**Calculated values of density, mean nearest-neighbour distance and formation energy across crystals of three elements**

What follows is a table of density, mean nearest-neighbour distance and formation energy for 8 crystals of three elements, computed with Quantum ESPRESSO 7.5 at the PBE level.

<table>
<tr><th>crystal</th><th>structure</th><th>density (g/cm³)</th><th>mean nearest-neighbour distance (Å)</th><th>formation energy (eV/atom)</th></tr>
<tr><td>GePb3C2</td><td>Pm</td><td>8.45</td><td>2.398</td><td>1.152</td></tr>
<tr><td>ZrHfN2</td><td>P-3m1</td><td>10.36</td><td>2.280</td><td>−1.709</td></tr>
<tr><td>TiMnO4</td><td>Cmmm</td><td>4.59</td><td>1.917</td><td>−2.340</td></tr>
<tr><td>Na3LiO2</td><td>Ibam</td><td>1.95</td><td>2.168</td><td>−1.123</td></tr>
<tr><td>GaIn3Sb4</td><td>R3m</td><td>5.37</td><td>2.807</td><td>−0.117</td></tr>
<tr><td>MgZnO2</td><td>R3m</td><td>4.13</td><td>1.990</td><td>−2.011</td></tr>
<tr><td>Al3CuPt</td><td>P3m1</td><td>7.16</td><td>2.492</td><td>−0.597</td></tr>
<tr><td>TaNbCo2</td><td>P4/mmm</td><td>11.16</td><td>2.657</td><td>−0.054</td></tr>
</table>

Across the table, crystals with a larger mean nearest-neighbour distance tend to have a higher formation energy as well, although the trend is not strict. Set against GePb3C2, GaIn3Sb4 breaks the pattern: with 2.807 Å its mean nearest-neighbour distance is larger than the 2.398 Å of GePb3C2, but with −0.117 eV/atom its formation energy is lower than the 1.152 eV/atom of GePb3C2.